## Computed minimum direct gap, effective electron mass, mean nearest-neighbour distance and effective hole mass of selected crystals of space group P2_1/c

The following table summarises minimum direct gap, effective electron mass, mean nearest-neighbour distance and effective hole mass for 6 crystals of space group P2_1/c. The values were computed in SIESTA 5.4.2 at the PBE level.

```
crystal  minimum direct gap (eV)  electron mass (mₑ)  mean nearest-neighbour distance (Å)  hole mass (mₑ)
LaCuS2                      1.32                0.50                               2.4970             0.5
BaSnO2                      1.83                0.77                               2.2934             0.8
HfSnO4                      1.98                0.36                               2.0986             1.8
MgGeN2                      2.13                0.23                               1.9405             0.9
PbSe2O5                     2.45                1.64                               1.8710             1.5
HfSiO4                      2.99                1.45                               1.8454             2.2
```

Sorting the table by mean nearest-neighbour distance and by minimum direct gap gives sequences that are exact reverses of each other.